The table holds calculated minimum direct gaps. It covers 20 crystals that contain zinc. The method is HSE06@PBE, and the program is GPAW 26.7.0. The crystal structures were relaxed with PBEsol before these calculations. Mean atomic masses were not calculated by the method. They are taken from the formula.

```
crystal       structure  minimum direct gap (eV)  mean atomic mass (u)
MgZnHg2Te4         Pmm2                      1.1                 125.2
ZnCdBi4Se8           C2                      0.8                 117.5
Zn2Cd4Te3Se3       P3m1                      0.9                 100.0
ZnCd2Te2S          P3m1                      1.0                  96.2
Zn3HgSe4             Pm                      1.5                  89.1
CsKZnSe2          P-4m2                      2.0                  79.1
Zn3CdSe4             Cm                      2.0                  78.1
NaZnHI2            Pmmm                      1.9                  68.6
Zn3CdTeS3          P3m1                      1.0                  66.5
ZnCdW2O8             P2                      4.8                  56.1
Rb2BaZnF6        P4/mmm                      5.9                  48.8
MgZnCd2O4            Pm                      2.0                  47.3
ZnGeSn2O6            R3                      3.2                  47.1
Zn2GaAgO4          P2/m                      2.5                  46.5
MgZnSn2O6            Pm                      2.1                  42.3
MgZnSn2O6            R3                      3.9                  42.3
MgZn2CdO4          Amm2                      2.3                  41.4
MgZnMo2O8            P2                      4.2                  34.1
LiZnPS4             I-4                      4.2                  33.1
ZnCO3              R-3c                      6.9                  25.1
```

Crystals with a larger minimum direct gap mostly have a lower mean atomic mass. ZnCdW2O8 and MgZn2CdO4 are one exception to this. The minimum direct gap of ZnCdW2O8 is larger (4.8 eV against 2.3 eV). Its mean atomic mass is higher (56.1 u against 41.4 u). Rb2BaZnF6 and MgZnSn2O6 (Pm) likewise break the pattern. The minimum direct gap is larger for Rb2BaZnF6 (5.9 eV) than for MgZnSn2O6 (Pm) (2.1 eV). The mean atomic mass of Rb2BaZnF6 (48.8 u) is still higher than that of MgZnSn2O6 (Pm) (42.3 u). For the 4 crystals that contain tellurium, the minimum direct gap averages 1.0 eV. For all others it averages 3.1 eV. The minimum direct gap ranges from 0.8 eV for ZnCdBi4Se8 to 6.9 eV for ZnCO3.